The table lists the effective hole mass, volume per atom and lattice parameter c of 15 crystals of space group P31m that contain phosphorus, calculated with PBE in VASP 6.6.1.

| crystal | hole mass (mₑ) | volume per atom (Å³) | c (Å) |
|---|---|---|---|
| Ca3Zn6BiAs3P2 | 0.15 | 21.8 | 7.0864 |
| Al3In3SbAs3P2 | 0.14 | 26.4 | 6.9177 |
| AlIn5P6 | 0.19 | 25.4 | 6.8097 |
| Al6As5P | 0.30 | 23.1 | 6.6006 |
| Al3GaIn2P6 | 0.30 | 22.6 | 6.5510 |
| Al5GaAs3P3 | 0.31 | 22.2 | 6.5187 |
| Al3GaIn2P5N | 0.27 | 20.3 | 6.3026 |
| Al6As3P2N | 0.32 | 19.9 | 6.2696 |
| Ga6P5N | 0.25 | 19.0 | 6.1940 |
| Al6P5N | 0.43 | 18.7 | 6.1306 |
| B6Sb3As2P | 0.31 | 15.8 | 5.8465 |
| Ga6PN5 | 0.37 | 13.0 | 5.4261 |
| AlGa2B3P3N3 | 0.42 | 11.9 | 5.3773 |
| Al2GaB3P3N3 | 0.41 | 11.8 | 5.3570 |
| B6P5N | 0.39 | 10.7 | 5.1336 |

- The lattice parameter c tends to be larger where the volume per atom is larger.
- One exception: Al6As5P has a larger volume per atom than Ca3Zn6BiAs3P2 (23.1 Å³ against 21.8 Å³), while its lattice parameter c is smaller (6.6006 Å against 7.0864 Å).
- The volume per atom is largest for Al3In3SbAs3P2 (26.4 Å³) and smallest for B6P5N (10.7 Å³).
- Moving one element down its group gives B6P5N 10.7 Å³, Al6P5N 18.7 Å³, Ga6P5N 19.0 Å³. The volume per atom rises throughout.
- The volume per atom averages 12.6 Å³ over the 4 crystals that contain boron and 21.1 Å³ over all others.